**Lattice parameter a and density for a set of crystals with the cubic perovskite structure**

This table lists the lattice parameter a and density of 10 crystals with the cubic perovskite structure, which I calculated with SevenNet-l3i5 in SevenNet.

<table>
<tr><th>crystal</th><th>a (Å)</th><th>density (g/cm³)</th></tr>
<tr><td>SrRuS3</td><td>4.77</td><td>4.36</td></tr>
<tr><td>CsCdF3</td><td>4.56</td><td>5.28</td></tr>
<tr><td>ZrGeO3</td><td>4.14</td><td>4.95</td></tr>
<tr><td>ScInO3</td><td>4.07</td><td>5.13</td></tr>
<tr><td>TaAgO3</td><td>4.00</td><td>8.75</td></tr>
<tr><td>PbTiO3</td><td>3.97</td><td>8.04</td></tr>
<tr><td>SrTiO3</td><td>3.94</td><td>4.97</td></tr>
<tr><td>EuTiO3</td><td>3.94</td><td>6.75</td></tr>
<tr><td>YAlO3</td><td>3.72</td><td>5.29</td></tr>
<tr><td>AlCoO3</td><td>3.62</td><td>4.67</td></tr>
</table>

In this table TaAgO3 reaches the highest density, 8.75 g/cm³, while SrRuS3 has the lowest density, 4.36 g/cm³. Knowing the lattice parameter a of a crystal in this table tells little about its density. PbTiO3 and SrTiO3 show how far apart the density can be at nearly equal lattice parameter a: 3.97 Å and 3.94 Å for the lattice parameter a, 8.04 g/cm³ and 4.97 g/cm³ for the density.